Listed here are 6 point defects in crystals that contain nitrogen together with their change in volume per atom, distance to the site's neighbours and substitution energy. The calculations used MACE-MPA-0 as implemented in MACE.

| crystal | crystal structure | defect | change in volume (%) | mean distance to neighbours (Å) | substitution energy (eV) |
|---|---|---|---|---|---|
| Zr3Si3N8 | R3 | S-doped, cell of 28 atoms | 6.73 | 2.2537 | 0.4 |
| AlB2N3 | I-4m2 | Si-doped, cell of 30 atoms | -0.78 | 1.7452 | 0.6 |
| KNa2BN2 | I4/mmm | Cu-doped, cell of 30 atoms | 0.71 | 2.2124 | 1.0 |
| Zr4HfN5 | Immm | C-doped, cell of 30 atoms | 0.33 | 2.2797 | 1.2 |
| TiN | rock salt | Nb-doped, cell of 32 atoms | 0.88 | 2.1823 | 1.6 |
| GaN | zinc blende | Sn-doped, cell of 32 atoms | 2.13 | 2.0818 | 1.8 |

The distance to the site's neighbours is largest for C-doped Zr4HfN5 and smallest for Si-doped AlB2N3, at 2.2797 Å and 1.7452 Å respectively. Across these crystals, knowing the change in volume per atom says little about the distance to the site's neighbours.